**Point defects in crystals that contain tin: gap between filled and empty levels, defect formation energy and maximum shift of a host atom**

For 20 point defects in crystals that contain tin, the table gives gap between filled and empty levels, defect formation energy and maximum shift of a host atom as calculated with PBE+D3(BJ) in GPAW.

```
crystal     crystal structure                                                                                              defect  gap between filled and empty levels (eV)  defect formation energy (eV)  max. shift of a host atom (Å)
SnSeS                    P3m1                         Sn interstitial, +0.8% biaxial strain in the (0001) plane, cell of 28 atoms                                      0.00                          0.72                           0.46
SnS2                CdI2 type                                                                   Li interstitial, cell of 28 atoms                                      0.00                         −1.67                           0.26
SnSe2               CdI2 type                                                                 Sn-on-Se antisite, cell of 27 atoms                                      0.00                          2.53                           0.22
TiSnSe3S                 P3m1                                                                    H interstitial, cell of 25 atoms                                      0.00                          0.10                           0.16
ZrSn2Se2S4               P3m1                                                                   Sn interstitial, cell of 37 atoms                                      0.00                          0.55                           0.34
HfSnSe2S2                P3m1                                                                 Sn-on-Hf antisite, cell of 24 atoms                                      0.00                          3.61                           0.15
GeSnSe3S                 P3m1                                                                   Ge interstitial, cell of 25 atoms                                      0.00                         −0.26                           0.30
TiSn3Se8                P-3m1                                                          Se vacancy (site 1 of 4), cell of 35 atoms                                      0.00                          1.30                           0.62
HfSnSe4                 P-3m1                                                                    H interstitial, cell of 25 atoms                                      0.00                          0.63                           0.36
GeSn2Se6                 C2/m                                                                    F interstitial, cell of 28 atoms                                      0.00                         −2.09                           1.65
ZrSnSe4                 P-3m1                                                                   Li interstitial, cell of 25 atoms                                      0.00                         −1.85                           0.15
TiSnSeS3                 P3m1                                                                    S interstitial, cell of 25 atoms                                      0.00                          1.44                           0.33
ZrSnS4                  P-3m1                                                                   Zr interstitial, cell of 25 atoms                                      0.00                         −2.36                           0.37
HfSn2Se6                 C2/m                                                                   Se interstitial, cell of 28 atoms                                      0.19                          0.92                           1.44
TiSnS4                  P-3m1                                                                  S-on-Sn antisite, cell of 24 atoms                                      0.33                          2.47                           0.10
Sn4Se7S                    Pm                                                    S-on-Se antisite (site 2 of 7), cell of 24 atoms                                      0.53                         −0.25                           0.04
Sn2Se3S                  C2/m                                                    S-on-Se antisite (site 2 of 3), cell of 24 atoms                                      0.58                         −0.23                           0.04
ZrSnSeS3                 P3m1                                                                 Se-on-Sn antisite, cell of 24 atoms                                      0.66                          1.77                           0.04
Sn3SeS5                  P3m1                                                   Se-on-Sn antisite (site 2 of 3), cell of 36 atoms                                      0.80                          2.19                           0.02
Sn2SeS3                  P3m1  Se-on-Sn antisite (next to 3 S and 3 Se), −1% biaxial strain in the (0001) plane, cell of 24 atoms                                      0.89                          1.73                           0.04
```

- The maximum shift of a host atom mostly falls as the gap between filled and empty levels rises: a larger gap between filled and empty levels tends to mean a smaller maximum shift of a host atom.
- One exception is the Se interstitial in HfSn2Se6. Its gap between filled and empty levels is larger than that of the Li interstitial in SnS2, 0.19 eV against 0.00 eV, but its maximum shift of a host atom is larger, 1.44 Å against 0.26 Å.
- For the 14 crystals that contain sulfur, the mean maximum shift of a host atom is 0.19 Å. For the rest it is 0.74 Å.

Only neutral defects are considered, and atoms added or removed are exchanged with the pure elements.